The table lists 12 point defects in crystals that contain indium. For each, it gives the distance to the site's neighbours, change in volume per atom and density of states near the Fermi level. All values were calculated with PBEsol in VASP.

```
crystal      crystal structure                      defect  mean distance to neighbours (Å)  change in volume (%)  DOS within 0.4 eV of the Fermi level (states/eV per atom)
Ga4In2Sb5As                 Pm  Pb-doped, cell of 24 atoms                            2.876                   1.6                                                       0.14
In2SbP                     R3m                      25% Si                            2.571                   0.2                                                       0.19
InBP2                      R3m  Ti-doped, cell of 28 atoms                            2.339                  −6.6                                                       0.25
Nb4InC3               P6_3/mmc                    12.5% Zr                            2.308                   1.5                                                       0.26
Ti2InN3                  P-3m1   O-doped, cell of 24 atoms                            2.287                   0.3                                                       0.29
LiInO                   P4/mmm                    12.5% Co                            1.883                   1.2                                                       0.30
Mg10InAs                  Amm2                      10% Cd                            3.104                  −1.0                                                       0.40
In3AsP2                 I4/mmm  Al-doped, cell of 30 atoms                            2.605                  −1.2                                                       0.46
InNi                 CsCl type  Zn-doped, cell of 32 atoms                            2.610                  −1.4                                                       0.49
InCo3BiS2                 R-3m  Ge-doped, cell of 28 atoms                            2.611                  −2.4                                                       0.57
LaInPt                   P-62m                    11.1% Pb                            3.237                   0.5                                                       0.61
InSnO4                   I-4m2  Ge-doped, cell of 30 atoms                            1.900                  −2.5                                                       0.97
```

There is no clear trend between the density of states near the Fermi level and the distance to the site's neighbours. High and low values are mixed. The top value of the distance to the site's neighbours belongs to LaInPt with 11.1% Pb: 3.237 Å. The bottom value belongs to LiInO with 12.5% Co: 1.883 Å. The mean distance to the site's neighbours is 2.862 Å for the 3 crystals that contain arsenic. It is 2.416 Å for the remaining ones.